### Crystals of space group Cm and their volume per atom, formation energy and density

Below are volume per atom, formation energy and density of 12 crystals of space group Cm, calculated with PBE using the unnamed code.

```
crystal,volume per atom (Å³),formation energy (eV/atom),density (g/cm³)
Mg2ZnSi3N6,10.950,-0.69,3.567
Na6ZnAlSn,28.621,-0.03,2.250
ScBP2,15.907,-0.57,3.072
GeC,12.306,0.71,5.711
Sr4LiGaAs4,28.225,-1.00,4.276
MgHg5S6,26.233,-0.36,6.433
Ta5NbC3,13.964,-0.60,13.658
Ti2NbAl8,16.130,-0.35,3.785
Si7GeC2,16.128,0.18,3.019
AlIn3P2N2,19.465,-0.05,4.920
GaB5Sb5As,19.141,0.34,5.838
In6SbAs2P3,24.506,0.02,5.949
```

The largest volume per atom in the table belongs to Na6ZnAlSn, at 28.621 Å³, and the smallest to Mg2ZnSi3N6, at 10.950 Å³. No clear trend links volume per atom to density in this set. Density equals mean atomic mass over volume per atom. In units of u and Å³, the factor 1.6605 converts the ratio to g/cm³.